Point defects in crystals that contain carbon: maximum gap near the Fermi level and change in volume per atom

Listed here are 10 point defects in crystals that contain carbon together with their maximum gap near the Fermi level and change in volume per atom, each calculated with PBE in the unnamed plane-wave code.

```
crystal    crystal structure                      defect  max. gap near the Fermi level (eV)  change in volume (%)
HfSiC2                  P3m1  Ga-doped, cell of 32 atoms                               0.904                  1.15
C                    diamond   O-doped, cell of 54 atoms                               1.238                  1.36
Ge3C5                  P-43m  As-doped, cell of 64 atoms                               1.044                  0.23
SiC                      R3m   P-doped, cell of 40 atoms                               1.765                 −0.51
Na2MgC2O6                R-3   P-doped, cell of 44 atoms                               2.043                  7.54
Si4GeC5                 P3m1  Bi-doped, cell of 40 atoms                               1.174                  3.39
TiSiC2                   R3m  As-doped, cell of 48 atoms                               0.482                  2.46
Na2CO3                  C2/m  Al-doped, cell of 48 atoms                               3.451                  5.60
Si4SnC5                  R3m  Sb-doped, cell of 70 atoms                               0.965                  1.30
GeC                 wurtzite  Al-doped, cell of 48 atoms                               2.347                  0.05
```

P-doped Na2MgC2O6 shows the largest change in volume per atom, 7.54 %, whereas P-doped SiC shows the smallest, −0.51 %. The change in volume per atom and the maximum gap near the Fermi level do not appear to be related in any clear way here.